**Crystals that contain lithium compared by Debye temperature and minimum direct gap**

The table below lists the Debye temperature and minimum direct gap of 8 crystals that contain lithium, all calculated with PBE in CP2K.

| crystal | elastic Debye temperature (K) | minimum direct gap (eV) |
|---|---|---|
| LiBr (rock salt) | 273.13 | 4.811 |
| LiCSN (P6_3mc) | 246.22 | 4.591 |
| BaLiH3 (cubic perovskite) | 454.53 | 2.646 |
| LiScS2 (R-3m) | 468.17 | 2.431 |
| Li2AlInSe4 (I-4) | 231.35 | 2.053 |
| LiRePb2O6 (Fm-3m) | 285.38 | 1.491 |
| Li6BiSb (R-3m) | 299.26 | 1.160 |
| LiZnAs (half-Heusler) | 370.72 | 0.483 |

Of all the crystals in the table, LiScS2 has the highest Debye temperature, at 468.17 K, and Li2AlInSe4 has the lowest, at 231.35 K. In this table, the minimum direct gap and the Debye temperature show no clear relation to each other.